# Crystals of space group P-4m2 and their calculated density and volume per atom

We consider 13 crystals of space group P-4m2. Their density and volume per atom were calculated at the MACE-MPA-0 level with MACE and are listed in the table. The mean atomic mass needs no calculation, since it follows from the chemical formula alone.

| crystal | mean atomic mass (u) | density (g/cm³) | volume per atom (Å³) |
|---|---|---|---|
| GeSnO4 | 42.6 | 6.38 | 11.08 |
| ZrTi2SnO8 | 36.1 | 5.40 | 11.12 |
| Zr2HfSiO8 | 43.1 | 6.43 | 11.13 |
| Zr2TaGeO8 | 47.0 | 6.96 | 11.21 |
| Zr2NbSnO8 | 43.5 | 6.17 | 11.71 |
| TiNb3Co8 | 66.5 | 8.69 | 12.71 |
| FeCoNi3Pt3 | 109.5 | 13.90 | 13.09 |
| MgSnO2 | 43.8 | 4.67 | 15.57 |
| Mn2NiCuSb2 | 79.3 | 7.28 | 18.09 |
| La2MnRuSi2 | 81.7 | 6.35 | 21.35 |
| Sc2PdPtSb2 | 105.8 | 8.15 | 21.57 |
| CdHgS2 | 94.3 | 5.86 | 26.71 |
| Hg2TeSe | 151.9 | 7.41 | 34.06 |

The values of the volume per atom span a range between GeSnO4, at 11.08 Å³, and Hg2TeSe, at 34.06 Å³. As a rule, though not without exceptions, the crystals with the larger volumes per atom also show the higher mean atomic masses. Compared with FeCoNi3Pt3, La2MnRuSi2 has a larger volume per atom (21.35 Å³ versus 13.09 Å³) but a mean atomic mass that is lower (81.7 u versus 109.5 u), contrary to the general tendency.